# The electron affinity and minimum direct gap of sheets that contain oxygen from calculation

Using GPAW, I obtained the electron affinity and minimum direct gap of 7 sheets that contain oxygen at the PBE0@PBE level. These calculated values are listed in the table. The crystal structures were relaxed beforehand with r2SCAN+D3(BJ).

```
crystal          form  electron affinity (eV)  minimum direct gap (eV)
AlHO2        5 layers                     0.6                     6.71
CaH2O2       2 layers                     0.6                     6.07
MgH2O2   single layer                     0.6                     5.64
BiClO        2 layers                     4.2                     5.05
PbO          3 layers                     2.0                     4.21
AgNO2    single layer                     4.4                     4.02
Ge2CO2       5 layers                     5.1                     3.63
```

The electron affinity and the minimum direct gap broadly run against each other in this table. A larger electron affinity usually comes with a smaller minimum direct gap. The trend breaks down for BiClO relative to PbO. Its electron affinity is larger, at 4.2 eV against 2.0 eV, but its minimum direct gap is larger, at 5.05 eV against 4.21 eV. Splitting the table, the 3 crystals that contain hydrogen average 0.6 eV in electron affinity, while the others average 3.9 eV.